This table holds 10 films that contain oxygen. Its columns give the ionisation energy and band gap. All values came from LDA calculations in SIESTA 5.4.2. A prior relaxation with HSE06 supplied the crystal structures.

```
crystal,crystal structure,film,ionisation energy (eV),band gap (eV)
SrCa4O5(010),C2/m,6.8 Å,3.37,2.53
CaAl2O4(010),P2_1/m,9.4 Å,5.73,4.33
TaNO(110),P2_1/c,3.5 Å,5.90,1.68
Li3AlGa2O6(010),Cm,13.8 Å,6.13,1.58
ZrGeO4(101),I4_1/a,8.8 Å,6.24,3.24
ZnGeO3(10-11),R-3,4.1 Å,6.41,2.26
Ga2O3(010),Pbcn,7.5 Å,6.82,0.95
ScTaO4(110),P2/c,7.3 Å,6.91,3.46
HfO2(101),P4_2/nmc,14.6 Å,7.03,4.00
TaGaO4(001),P2/c,9.9 Å,7.07,2.76
```

Of all the crystals, TaGaO4(001) reached the highest ionisation energy: 7.07 eV. SrCa4O5(010) had the lowest ionisation energy: 3.37 eV. Knowing the band gap did not help to predict the ionisation energy here. The two were not clearly related.